**A table of computed volume per atom, band gap and density for crystals of four elements**

The table lists 8 crystals of four elements with their volume per atom, band gap and density. We calculated these values with PBEsol, using VASP.

```
crystal              volume per atom (Å³)  band gap (eV)  density (g/cm³)
BH8C2N (P-1)                          8.6            5.2             0.91
HgC2S2N2 (C2/m)                      20.0            2.3             3.76
K4TaNb3O12 (Cmmm)                    12.7            1.6             5.30
CsRb2MoF6 (Fm-3m)                    21.7            0.9             3.93
LaAl2Ru2Si (P4/mmm)                  18.8            0.0             6.24
LaRuPO (P4/nmm)                      16.9            0.0             7.05
Ta3Au2AsO13 (P-6)                    12.5            0.0             8.53
Cu2ZnSnSe4 (I-42m)                   22.7            0.0             5.73
```

Crystals with a higher density tend to have a smaller band gap. The trend is not strict. K4TaNb3O12 and CsRb2MoF6 form an exception. K4TaNb3O12 leads in density, with 5.30 g/cm³ against 3.93 g/cm³. Its band gap is larger nonetheless, with 1.6 eV against 0.9 eV. The band gaps here come from PBEsol. Such values are usually smaller than measured ones.